# Point defects in crystals that contain nitrogen and their maximum atomic spin moment and gap between filled and empty levels

For 8 point defects in crystals that contain nitrogen, maximum atomic spin moment and gap between filled and empty levels were calculated with VASP at the PBEsol level, and the results are collected below. The crystal structures used here had been relaxed beforehand with r2SCAN.

```
crystal    crystal structure                                      defect  max. spin moment of an atom (μB)  gap between filled and empty levels (eV)
CsCSN                   Pnma                  Ga-doped, cell of 32 atoms                             0.540                                     0.365
Ge3N4                   P31c  Ge vacancy (site 2 of 2), cell of 27 atoms                             0.609                                     0.000
Sr6GaN5             P6_3/mcm                   C-doped, cell of 24 atoms                             0.305                                     0.256
HfSiN2O                 P2_1                  Bi-doped, cell of 30 atoms                             0.241                                     0.181
ZrSi4GeN8                I-4  N vacancy (next to 2 Si), cell of 27 atoms                             0.156                                     0.099
Si5Ge7N16                 P1            N interstitial, cell of 29 atoms                             0.301                                     0.564
KNO3                     R3m                  Ba-doped, cell of 35 atoms                             0.097                                     0.000
NaNO3                   R-3c            N interstitial, cell of 31 atoms                             0.277                                     0.790
```

Across these crystals, maximum atomic spin moment does not follow gap between filled and empty levels in any obvious way.